Here the maximum zone-centre phonon frequency without LO shift and formation energy of 14 crystals that contain nickel are shown. Each value was calculated in MACE 0.3.16, with MACE-MPA-0 as the method.

```
crystal,structure,"max. phonon at Γ, no LO shift (cm⁻¹)",formation energy (eV/atom)
Ni3Pd2PtSi3,Amm2,360.63,-0.6269
NiRuSi2,P2_1,372.67,-0.5711
CoNiIrSi6,P3m1,360.02,-0.4458
Ni3PtRu3Ge4,P3m1,272.27,-0.1634
NiPdRu6Si4,Pm,330.53,-0.4170
Co3Ni4Cu3,P4mm,255.49,0.0222
Co2Ni4PdPt,Pmmm,233.26,-0.0001
Al2Ni,P-3m1,304.70,-0.3087
CoNiPt2,Pmmm,205.98,-0.0978
Co2NiPd,Cmmm,259.50,0.0847
Ni3Ag3Sn2,P-4m2,179.21,0.0046
Ni5Si3Ge2,C2/m,377.93,-0.2826
NiIr2Si6,Immm,354.20,-0.4663
VNiSi4,R-3m,314.82,-0.2359
```

When the crystals are compared in pairs, the one with the higher formation energy usually has the lower maximum zone-centre phonon frequency without LO shift. An exception to this tendency is formed by Ni5Si3Ge2 and NiIr2Si6. The formation energy of Ni5Si3Ge2 is higher (−0.2826 eV/atom against −0.4663 eV/atom), yet its maximum zone-centre phonon frequency without LO shift (377.93 cm⁻¹) is higher than that of NiIr2Si6 (354.20 cm⁻¹). The table can be split into the 7 crystals that contain silicon and the rest. The mean maximum zone-centre phonon frequency without LO shift is 352.97 cm⁻¹ for the first group and 244.34 cm⁻¹ for the second. For Ni5Si3Ge2, the maximum zone-centre phonon frequency without LO shift is highest in the table, at 377.93 cm⁻¹. For Ni3Ag3Sn2, it is lowest, at 179.21 cm⁻¹.